Here 7 films that contain palladium are set out with their density of states near the Fermi level, work function and surface energy. None of these figures is measured: each was computed with PBE in GPAW.

| crystal | crystal structure | film | DOS within 0.2 eV of the Fermi level (states/eV per atom) | work function (eV) | surface energy (J/m²) |
|---|---|---|---|---|---|
| Ti2Pd3(001) | Cmcm | 4.6 Å | 0.930 | 4.34 | 1.470 |
| CaPd2Ge2(100) | I4/mmm | 4.4 Å | 0.737 | 4.01 | 0.889 |
| PdTeSe(010) | C2/m | 4.0 Å | 0.626 | 4.39 | 0.349 |
| Pd2TeSe(11-20) | P-6m2 | 8.1 Å | 0.572 | 4.90 | 0.441 |
| PdPtSi4(11-20) | R-3m | 4.4 Å | 0.560 | 4.58 | 0.858 |
| PdSn(010) | Pnma | 8.0 Å | 0.455 | 4.34 | 0.989 |
| Pd2SiGe(100) | Pmma | 7.3 Å | 0.375 | 4.75 | 0.694 |

- The surface energy is highest for Ti2Pd3(001) (1.470 J/m²) and lowest for PdTeSe(010) (0.349 J/m²).
- As a general tendency, where the work function is larger, the surface energy is lower.
- This does not hold for every pair. Although the work function of Pd2SiGe(100) (4.75 eV) is larger than that of PdTeSe(010) (4.39 eV), the surface energy of Pd2SiGe(100) is higher: 0.694 J/m² against 0.349 J/m².